Selected films with (010) faces: calculated mean nearest-neighbour distance and surface energy

For each of 9 films with (010) faces, the table gives the mean nearest-neighbour distance and surface energy as calculated with PET-MAD-S 1.6 in UPET.

| crystal | crystal structure | film | mean nearest-neighbour distance (Å) | surface energy (J/m²) |
|---|---|---|---|---|
| HfTiN(010) | Cmmm | 7.5 Å | 2.128 | 2.725 |
| W3MoSi8(010) | Immm | 11.7 Å | 2.554 | 2.154 |
| W2MoN3(010) | Cm | 5.7 Å | 2.085 | 1.991 |
| Hf2Ta3C5(010) | Immm | 6.8 Å | 2.198 | 1.737 |
| GaAlN2(010) | Pmc2_1 | 5.4 Å | 1.832 | 1.737 |
| PtSi(010) | Pnma | 5.4 Å | 2.385 | 1.590 |
| Ba2Ge(010) | Pnma | 8.2 Å | 3.204 | 0.514 |
| In2Sn(010) | C2/m | 8.4 Å | 3.204 | 0.399 |
| Cd3TeSeS(010) | Imm2 | 11.1 Å | 2.602 | 0.342 |

HfTiN(010) has the highest surface energy in the table, 2.725 J/m². The lowest is that of Cd3TeSeS(010), 0.342 J/m². A higher surface energy mostly goes with a smaller mean nearest-neighbour distance in these crystals. A deviation: W3MoSi8(010) has surface energy 2.154 J/m² and mean nearest-neighbour distance 2.554 Å, while GaAlN2(010) has surface energy 1.737 J/m² and mean nearest-neighbour distance 1.832 Å. Although the surface energy of W3MoSi8(010) is higher, its mean nearest-neighbour distance is larger. Crystals that contain nitrogen (3 in the table) average 2.151 J/m² in surface energy, against 1.123 J/m² for the others.